Table 1 lists the density of states near the Fermi level, degree of spin polarisation near the Fermi level and net spin moment per atom of 10 crystals that contain copper. I calculated all values with LDA in SIESTA. The structures used here had been relaxed with PBEsol in advance.

```
crystal                DOS within 0.2 eV of the Fermi level (states/eV per atom)  degree of spin polarisation (%)  net moment per atom (μB)
CrCuTeSe (P3m1)                                                            0.254                            66.19                     0.761
Sr2CoCu2S2O2 (I4/mmm)                                                      0.416                            68.97                     0.196
Al3CoCu3 (R3m)                                                             0.520                             6.86                     0.060
AlCo2Cu2 (Imm2)                                                            0.690                            37.41                     0.486
AlCoCu (Imma)                                                              0.708                            45.43                     0.261
CoCu (CsCl type)                                                           0.881                            72.32                     0.714
Co3Cu3Pt2 (P4mm)                                                           0.907                            52.32                     0.687
CoNi2Cu2 (R3m)                                                             0.970                            51.48                     0.422
AlCoCuIr (F-43m)                                                           1.068                            54.15                     0.228
AlCoCuRu (F-43m)                                                           1.229                            36.15                     0.330
```

The density of states near the Fermi level ranges from 0.254 states/eV per atom for CrCuTeSe to 1.229 states/eV per atom for AlCoCuRu. In this table I find no clear relation between the density of states near the Fermi level and the degree of spin polarisation near the Fermi level.